**Volume per atom and effective electron mass for a set of crystals that contain boron**

For 12 crystals that contain boron, volume per atom and effective electron mass were computed with VASP at the SCAN level and are collected below.

```
crystal            volume per atom (Å³)  electron mass (mₑ)
CaPtB2O6 (R-3)                   10.611                2.40
InB2PN2 (P3m1)                   11.049                0.23
In5BN6 (P31m)                    13.411                0.06
RbZn2BO3F2 (R32)                 15.815                0.52
BP (wurtzite)                    11.556                0.34
Al2BP3 (P3m1)                    17.486                0.35
B5As2P3 (R3m)                    12.386                0.31
GaB2PN2 (P3m1)                    9.720                0.41
B4PN3 (P-43m)                     7.300                0.35
RbZn2BBr2O3 (R32)                23.220                0.43
B4P3N (P-43m)                    10.074                0.44
RbZn2BCl2O3 (R32)                21.493                0.49
```

Within this table, effective electron mass gives little indication of volume per atom.